**Gap between filled and empty levels and substitution energy calculated for point defects in crystals that contain fluorine**

This memo collects calculated gap between filled and empty levels and substitution energy for 13 point defects in crystals that contain fluorine. The calculations were run with PBE in Quantum ESPRESSO.

```
crystal,crystal structure,defect,gap between filled and empty levels (eV),substitution energy (eV)
LiHF2,R-3m,"S-doped, cell of 32 atoms",0.000,6.4
Rb2KGaF6,Fm-3m,"Tl-doped, cell of 40 atoms",4.721,2.4
AlTlF4,I4/mcm,"Si-doped, cell of 24 atoms",0.000,3.4
BaF2,fluorite,"K-doped, cell of 24 atoms",0.000,6.5
CaF2,fluorite,"O-doped, cell of 24 atoms",0.000,4.6
KAuF4,I4/mcm,"Cl-doped, cell of 24 atoms",2.055,1.4
CsCdF3,cubic perovskite,"Rb-doped, cell of 40 atoms",3.200,0.1
AlF3,Cmcm,"Sn-doped, cell of 24 atoms",0.185,6.3
KBe2BO3F2,R32,"Ge-doped, cell of 36 atoms",1.034,4.6
MgZnF4,Cmmm,"Al-doped, −2% biaxial strain in the (001) plane, cell of 24 atoms",0.000,-1.4
KNaTiF6,F-43m,"Ba-doped, cell of 36 atoms",0.000,-1.4
NaYF4,R-3m,"Sc-doped, cell of 24 atoms",5.973,0.9
Cs2NaInF6,Fm-3m,"Ca-doped, cell of 40 atoms",0.000,-0.9
```

There is no clear connection between the gap between filled and empty levels and the substitution energy of these crystals. The 3 crystals that contain sodium have a mean substitution energy of −0.5 eV. For the others, the mean is 3.4 eV. All defects considered here are neutral. Their energies refer to atoms exchanged with the pure elements.